Calculated values of band gap, effective electron mass and lattice parameter a are reported here for 11 crystals with the rock-salt structure. They were obtained with CP2K at the LDA level. The mean atomic mass requires no calculation, being determined by the composition of each crystal. The band gaps reported here, obtained with LDA, are likely to be somewhat smaller than the measured values.

| crystal | band gap (eV) | electron mass (mₑ) | a (Å) | mean atomic mass (u) |
|---|---|---|---|---|
| TlF | 1.58 | 0.23 | 5.43 | 111.69 |
| CsBr | 4.37 | 0.38 | 7.06 | 106.41 |
| CsCl | 4.75 | 2.08 | 6.77 | 84.18 |
| CaTe | 1.27 | 0.30 | 6.23 | 83.84 |
| InF | 0.51 | 0.11 | 5.34 | 66.91 |
| MgSe | 1.54 | 0.27 | 5.44 | 51.64 |
| NaBr | 4.06 | 0.29 | 5.82 | 51.45 |
| CaS | 2.11 | 0.37 | 5.59 | 36.07 |
| NaCl | 4.99 | 0.37 | 5.50 | 29.22 |
| MgS | 2.48 | 0.32 | 5.17 | 28.18 |
| CaO | 3.37 | 0.51 | 4.73 | 28.04 |

CsCl shows the largest effective electron mass of all entries, 2.08 mₑ. At the other end of the range lies InF, with 0.11 mₑ. In most cases, a crystal whose band gap is larger also has an effective electron mass that is larger. The trend does not hold for NaBr and CaS. The band gap is larger for NaBr (4.06 eV) than for CaS (2.11 eV), but the effective electron mass of NaBr, 0.29 mₑ, is smaller than the 0.37 mₑ of CaS.